## Volume per atom and formation energy of crystals of space group C2/m that contain selenium: calculated values

For each of 16 crystals of space group C2/m that contain selenium, the volume per atom and formation energy were calculated with MACE-MPA-0 using MACE 0.3.16 and are given in the table below. These calculations do not show whether all of these crystals can be made. Some exist only on paper.

| crystal | volume per atom (Å³) | formation energy (eV/atom) |
|---|---|---|
| Sr2TaAlSe6 | 25.509 | -1.151 |
| Cs8TeSeS2 | 50.580 | -1.032 |
| Mg6ZnSnSe8 | 21.641 | -1.007 |
| Pb5Te2Se3 | 32.300 | -0.508 |
| Cr3Se4 | 20.199 | -0.502 |
| Cd2SeS | 22.292 | -0.497 |
| Cr2FeSe2S2 | 17.828 | -0.462 |
| Zn2SeS | 17.935 | -0.459 |
| TlBiSeS | 29.503 | -0.451 |
| Zn6Se5S | 18.793 | -0.440 |
| Sn2SeS | 26.446 | -0.418 |
| Mn5CdSe6 | 20.977 | -0.400 |
| Hg2Pb3Se5 | 28.042 | -0.350 |
| Ge2SnSe3 | 24.219 | -0.282 |
| Ni3Se4 | 16.965 | -0.280 |
| Ge7TeSe6 | 23.261 | -0.196 |

No clear relation between the volume per atom and the formation energy is apparent in these data. The extremes of formation energy are -0.196 eV/atom for Ge7TeSe6 and -1.151 eV/atom for Sr2TaAlSe6.